This table brings together the distance to the site's neighbours and change in volume per atom of 12 calcium-doped crystals. The numbers come from calculations with PET-OMAD-S in UPET 0.3.1.

| crystal | crystal structure | defect | mean distance to neighbours (Å) | change in volume (%) |
|---|---|---|---|---|
| BaPtSi3 | I4mm | Ca-doped, cell of 25 atoms | 3.2888 | -1.83 |
| Pd | fcc | Ca-doped, cell of 27 atoms | 2.7769 | 1.54 |
| YB4 | P4/mbm | Ca-doped, cell of 40 atoms | 2.8116 | 0.31 |
| LaIr2 | cubic Laves | Ca-doped, cell of 24 atoms | 3.1678 | -0.71 |
| ScPtSb | half-Heusler | Ca-doped, cell of 48 atoms | 2.8552 | 0.71 |
| Au5Sn | R32 | Ca-doped, cell of 24 atoms | 2.9549 | 0.45 |
| MgSnAsP | I2_12_12_1 | Ca-doped, cell of 40 atoms | 2.7783 | 1.41 |
| CuInS2 | I-42d | Ca-doped, cell of 32 atoms | 2.6357 | 0.96 |
| CdSe | wurtzite | Ca-doped, cell of 36 atoms | 2.7847 | 1.13 |
| NaGe3P3 | Pmc2_1 | Ca-doped, cell of 28 atoms | 2.9826 | -0.71 |
| PbS | rock salt | Ca-doped, cell of 54 atoms | 2.8566 | -0.38 |
| YScInN3 | P3m1 | Ca-doped, cell of 36 atoms | 2.3999 | -0.08 |

The change in volume per atom spans from -1.83 % for Ca-doped BaPtSi3 up to 1.54 % for Ca-doped Pd. The distance to the site's neighbours and the change in volume per atom pull in opposite directions. A larger distance to the site's neighbours usually means a smaller change in volume per atom.

An exception to this trend shows up with Ca-doped CdSe and Ca-doped YScInN3. Although Ca-doped CdSe has the larger distance to the site's neighbours of the two (2.7847 Å against 2.3999 Å), its change in volume per atom is larger, at 1.13 % against -0.08 %. Ca-doped MgSnAsP does not follow the tendency either. Its distance to the site's neighbours of 2.7783 Å is larger than the 2.6357 Å of Ca-doped CuInS2, while its change in volume per atom of 1.41 % is larger than that of Ca-doped CuInS2, which is 0.96 %.